The table below lists the density and volume per atom of 13 crystals of space group R-3m, all calculated with PBE+rVV10L in VASP.

| crystal | density (g/cm³) | volume per atom (Å³) |
|---|---|---|
| Ta2Mo3 | 13.03 | 16.56 |
| Bi | 9.75 | 35.58 |
| ZrMoN2 | 8.12 | 11.00 |
| PbAs2Te2O2 | 7.20 | 21.22 |
| Zr4C3N | 6.74 | 12.78 |
| AlAg | 6.70 | 16.70 |
| PbAs2Te2Se2 | 6.70 | 27.28 |
| Sb | 6.52 | 31.03 |
| HgPbI4 | 6.33 | 40.05 |
| PbAs2Te2S2 | 6.21 | 25.86 |
| AlCu | 5.49 | 13.69 |
| LiInSe2 | 5.35 | 21.69 |
| C | 2.13 | 9.38 |

- In this table the volume per atom and the density do not seem to be related in any clear way.
- Density in g/cm³ is 1.6605 times the mean atomic mass in u divided by the volume per atom in Å³.
- Averaged over the 4 crystals that contain lead, the volume per atom is 28.60 Å³. For the rest it is 18.71 Å³.

Calculations like these don't tell us whether all of these crystals can actually be made, and some of them exist only on paper.